Point defects in crystals that contain sulfur: calculated defect formation energy, gap between filled and empty levels and maximum shift of a host atom

For 10 point defects in crystals that contain sulfur, the table gives the defect formation energy, gap between filled and empty levels and maximum shift of a host atom. These values come from calculations with PBEsol, carried out in VASP.

| crystal | crystal structure | defect | defect formation energy (eV) | gap between filled and empty levels (eV) | max. shift of a host atom (Å) |
|---|---|---|---|---|---|
| MgS | wurtzite | Mg interstitial, +1.6% biaxial strain in the (0001) plane, cell of 37 atoms | 6.08 | 0.000 | 0.362 |
| Sc2AlGaS6 | R3 | Ga-on-Sc antisite (site 1 of 2), cell of 30 atoms | 3.38 | 1.252 | 0.079 |
| CdHgSeS | R3m | Hg-on-S antisite, cell of 28 atoms | 2.97 | 0.072 | 0.467 |
| Pb4SeS3 | R-3m | Se vacancy, cell of 31 atoms | 2.18 | 0.000 | 0.141 |
| Pd3Pb2S2 | R-3m | Pb vacancy (8-fold site), cell of 27 atoms | 1.86 | 0.000 | 0.043 |
| Ag2S | Cmcm | S-on-Ag antisite (3-fold site), −1% biaxial strain in the (001) plane, cell of 24 atoms | 1.28 | 0.000 | 0.285 |
| K2S | antifluorite | K interstitial, cell of 25 atoms | 1.18 | 0.000 | 0.177 |
| Zn5TeSeS3 | Imm2 | Se-on-S antisite (site 2 of 3), cell of 30 atoms | 0.29 | 1.121 | 0.089 |
| SiSn3S8 | – | Si-on-Sn antisite (site 1 of 2), sheet, cell of 24 atoms | -0.42 | 1.161 | 0.217 |
| PbS | rock salt | Li interstitial, cell of 33 atoms | -0.43 | 0.000 | 0.308 |

Between the gap between filled and empty levels and the maximum shift of a host atom there is no clear relation in this table. The maximum shift of a host atom spans from 0.043 Å for the Pb vacancy in Pd3Pb2S2 up to 0.467 Å for the Hg-on-S antisite in CdHgSeS.

The defects carry no charge, and the energies assume that atoms are exchanged with the pure elements.